For 12 crystals of two elements, the table gives minimum direct gaps as calculated with G0W0@LDA in ABINIT. The crystal structures were relaxed beforehand with another method, PBE+D3(BJ). The mean atomic mass is not a result of the calculations but follows directly from the formula.

| crystal | mean atomic mass (u) | minimum direct gap (eV) |
|---|---|---|
| GeS2 (P4_2/nmc) | 45.6 | 2.2 |
| ZnO (P6_3/mmc) | 40.7 | 2.2 |
| HfS2 (CdI2 type) | 80.9 | 2.8 |
| CaBr2 (Pnnm) | 66.6 | 6.8 |
| SnSe2 (P6_3mc) | 92.2 | 0.8 |
| CaBr2 (rutile) | 66.6 | 6.7 |
| SiS2 (I-42d) | 30.7 | 4.2 |
| InS (C2/m) | 73.4 | 2.0 |
| ZrO2 (CdI2 type) | 41.1 | 6.3 |
| MgI2 (CdI2 type) | 92.7 | 5.3 |
| ZnSe (P4/nmm) | 72.2 | 2.4 |
| GeO2 (rutile) | 34.9 | 3.4 |

Comparing the minimum direct gap with the mean atomic mass row by row gives no clear pattern. At the top of the range, CaBr2 (Pnnm) reaches a minimum direct gap of 6.8 eV. At the bottom stands SnSe2 with 0.8 eV.